Calculations with LDA in CP2K were carried out for 16 crystals that contain indium. The table gives the resulting mean nearest-neighbour distance, Debye temperature and formation energy.

```
crystal             mean nearest-neighbour distance (Å)  elastic Debye temperature (K)  formation energy (eV/atom)
GaIn3H12 (R-3m)                                    1.83                         376.32                        0.15
InAlN2 (P3m1)                                      1.94                         538.74                       -0.87
AlInCdO4 (R3m)                                     1.98                         353.64                       -2.11
ZnIn4CdO8 (F-43m)                                  2.11                         385.83                       -1.68
InN (zinc blende)                                  2.15                         378.31                       -0.20
AlGaInP3 (P3m1)                                    2.37                         402.40                       -0.40
Y2InN3 (P-3m1)                                     2.37                         534.31                       -1.46
InBSb2 (P-4m2)                                     2.45                         259.11                        0.39
YInAg2S4 (I-4)                                     2.48                         159.87                       -0.88
GaIn2SbP2 (P3m1)                                   2.48                         286.83                       -0.20
In2AsP (P-4m2)                                     2.56                         267.50                       -0.21
In3As2P (I-4m2)                                    2.58                         258.98                       -0.21
Al2GaInSb4 (P-4m2)                                 2.66                         258.92                       -0.15
GaInSb2 (P-4m2)                                    2.68                         227.71                       -0.11
AlIn2Sb3 (P3m1)                                    2.71                         227.34                       -0.13
In2Te5 (I4/m)                                      2.84                         166.48                       -0.21
```

There is a general tendency for the Debye temperature to be lower in crystals with a larger mean nearest-neighbour distance. One departure from the trend concerns Y2InN3 and GaIn3H12. With a mean nearest-neighbour distance of 2.37 Å, Y2InN3 lies above GaIn3H12 at 1.83 Å, but its Debye temperature, 534.31 K, is higher than that of GaIn3H12, 376.32 K. Among the crystals in the table, 3 contain nitrogen. Their mean Debye temperature is 483.79 K, while that of the rest is 279.30 K.